Crystals that contain carbon: effective hole mass and effective electron mass

For 9 crystals that contain carbon, the effective hole mass and effective electron mass were calculated with LDA, using GPAW, and are given below. The mean atomic mass was obtained from the formula of each crystal, not from the calculations.

| crystal | structure | hole mass (mₑ) | mean atomic mass (u) | electron mass (mₑ) |
|---|---|---|---|---|
| BeAl2C2 | P-3m1 | 0.53 | 17 | 0.384 |
| Ca2MgC3N6 | C2/m | 0.93 | 19 | 0.625 |
| SiC | P3m1 | 0.58 | 20 | 0.351 |
| TiSi3C4 | P3m1 | 0.59 | 23 | 0.422 |
| Al2CS | R3m | 0.50 | 25 | 0.317 |
| GeSiC2 | P3m1 | 0.55 | 31 | 0.330 |
| GeSiC2 | P-4m2 | 0.42 | 31 | 0.303 |
| SiSn3C4 | P-43m | 0.50 | 54 | 0.469 |
| TaAlC2 | P6_3mc | 0.69 | 58 | 0.426 |

Of the crystals in the table, Ca2MgC3N6 had the largest effective electron mass, at 0.625 mₑ, and GeSiC2 (P-4m2) the smallest, at 0.303 mₑ. The effective electron mass tended to follow the effective hole mass. Crystals whose effective hole mass was larger generally showed a larger effective electron mass. The tendency did not hold for SiC and SiSn3C4. SiC had an effective hole mass of 0.58 mₑ and an effective electron mass of 0.351 mₑ, while SiSn3C4 had 0.50 mₑ and 0.469 mₑ, so the larger effective hole mass came with the smaller effective electron mass.